### Table of density of states near the Fermi level and mean nearest-neighbour distance, crystals that contain vanadium

For 11 crystals that contain vanadium, the density of states near the Fermi level and mean nearest-neighbour distance were calculated in GPAW 26.7.0 with PBE. The results are tabulated here. Mean atomic mass: from the formula, not computed.

| crystal | DOS within 0.2 eV of the Fermi level (states/eV per atom) | mean nearest-neighbour distance (Å) | mean atomic mass (u) |
|---|---|---|---|
| VIr3 (Cu3Au type) | 0.58 | 2.710 | 157 |
| VPt2 (Immm) | 0.72 | 2.707 | 147 |
| VOs2Si (Heusler) | 0.54 | 2.588 | 115 |
| YVCoAu (Amm2) | 0.70 | 2.493 | 99 |
| HfVGe2 (P4/mmm) | 0.89 | 2.635 | 94 |
| TaVN (P4/nmm) | 0.49 | 2.137 | 82 |
| V3Ge4Pb (Amm2) | 0.79 | 2.589 | 81 |
| Ta2VN3 (P-62m) | 0.21 | 2.016 | 76 |
| V6SiGe (Pm-3) | 1.43 | 2.396 | 51 |
| V3Si (Pm-3n) | 1.53 | 2.425 | 45 |
| VH2 (fluorite) | 0.50 | 1.828 | 18 |

For VIr3 the mean nearest-neighbour distance is 2.710 Å, the largest mean nearest-neighbour distance listed. For VH2 it is 1.828 Å, the smallest mean nearest-neighbour distance listed. In most cases, the mean atomic mass is higher where the mean nearest-neighbour distance is larger. HfVGe2 runs against this: its mean nearest-neighbour distance is larger than that of VOs2Si (2.635 Å against 2.588 Å), yet its mean atomic mass is lower (94 u against 115 u).